Results for point defects in crystals that contain cobalt: change in volume per atom and substitution energy

The table lists change in volume per atom and substitution energy for 7 point defects in crystals that contain cobalt, calculated with SevenNet-0 in SevenNet.

```
crystal     crystal structure                                                             defect  change in volume (%)  substitution energy (eV)
FeCo3B2                  Fmm2                                         Mn-doped, cell of 36 atoms                   1.0                      -0.1
Co3Mo                P6_3/mmc                                         Nb-doped, cell of 24 atoms                   0.8                       0.0
CoGe                    P2_13                                         Pt-doped, cell of 32 atoms                   1.8                       0.1
CoNi3Si4                   Pm  Mn-doped, +2% biaxial strain in the (100) plane, cell of 32 atoms                   0.3                       0.5
BeCo                CsCl type                                         Cu-doped, cell of 32 atoms                   1.5                       1.6
CoNiSi2Ge2                R3m                                         Al-doped, cell of 24 atoms                   4.2                       1.7
CoSi2                fluorite                                         Bi-doped, cell of 24 atoms                   4.7                       2.4
```

The data show a tendency for substitution energy to increase with change in volume per atom: entries with a larger change in volume per atom mostly have a higher substitution energy. The tendency does not hold for Mn-doped FeCo3B2 compared with Mn-doped CoNi3Si4. With change in volume per atom values of 1.0 % and 0.3 %, their substitution energies are -0.1 eV and 0.5 eV, so the substitution energy of Mn-doped FeCo3B2 is lower. Bi-doped CoSi2 has the largest change in volume per atom, at 4.7 %. Mn-doped CoNi3Si4 has the smallest, at 0.3 %. Averaged over the 3 entries that contain silicon, the change in volume per atom is 3.1 %, compared with 1.3 % for the rest.

Each defect is neutral, and the reference for its energy is the pure elements with which atoms are exchanged.